This table holds 10 sheets that contain tungsten. For each one it gives the ionisation energy, minimum direct gap and electron affinity, as calculated with HSEsol in VASP 6.6.1. The atomic positions and cells had been relaxed with PBEsol before these runs.

| crystal | ionisation energy (eV) | minimum direct gap (eV) | electron affinity (eV) |
|---|---|---|---|
| Cu2WS4 | 6.5 | 2.98 | 3.936 |
| WO2 | 7.1 | 2.71 | 5.006 |
| W3MoO8 | 7.1 | 2.68 | 5.223 |
| W2MoS6 | 6.2 | 2.42 | 3.806 |
| W3MoS8 | 6.2 | 2.38 | 3.806 |
| WSe2 | 5.6 | 2.23 | 3.316 |
| W3MoSe8 | 5.6 | 2.09 | 3.521 |
| WMoSe4 | 5.7 | 2.05 | 3.619 |
| W2MoTe6 | 5.1 | 1.66 | 3.487 |
| W3MoTe8 | 5.1 | 1.64 | 3.481 |

Crystals with a higher ionisation energy mostly have a larger electron affinity as well. There are exceptions. Compare WSe2 and W2MoTe6: ionisation energy 5.6 eV and 5.1 eV, electron affinity 3.316 eV and 3.487 eV. Here the crystal with the higher ionisation energy has the smaller electron affinity, against the trend.